The table below lists the change in volume per atom and distance to the site's neighbours of 11 point defects in crystals that contain selenium. All values were calculated with PET-MAD-S 1.6 in UPET.

| crystal | crystal structure | defect | change in volume (%) | mean distance to neighbours (Å) |
|---|---|---|---|---|
| AlCuSe2 | I-42d | Be-doped, cell of 32 atoms | -1.714 | 2.2547 |
| InCuSeS | R3m | Pb-doped, cell of 28 atoms | 1.774 | 2.8612 |
| SnPb3Te3Se | P4/mmm | In-doped, cell of 32 atoms | -0.727 | 3.1825 |
| Ge3PbTe2SeS | Pm | As-doped, cell of 32 atoms | -0.761 | 2.8890 |
| Zn4TeSeS2 | Pmm2 | 12.5% Cl, −3% biaxial strain in the (010) plane | 1.035 | 2.5478 |
| SnSe | rock salt | 12.5% Sb | 0.416 | 3.0318 |
| HgCdSe2 | P3m1 | 25% In | 0.118 | 2.6434 |
| Pb2SeS | P4/nmm | 12.5% As | 0.265 | 3.0017 |
| In2Cu2Se3S | C2 | 16.7% As | -0.314 | 2.4645 |
| Ir2Se3 | Pbcn | 12.5% Co | -1.422 | 2.4413 |
| SnPb4SeS4 | R3m | 25% Sb | -2.185 | 2.8868 |

The largest change in volume per atom in the table belongs to Pb-doped InCuSeS, with 1.774 %, and the smallest change in volume per atom to SnPb4SeS4 with 25% Sb, with -2.185 %. Knowing the distance to the site's neighbours of a crystal in this set tells one little about its change in volume per atom. The distance to the site's neighbours hardly distinguishes Pb-doped InCuSeS (2.8612 Å) from SnPb4SeS4 with 25% Sb (2.8868 Å), but the change in volume per atom does: 1.774 % against -2.185 %.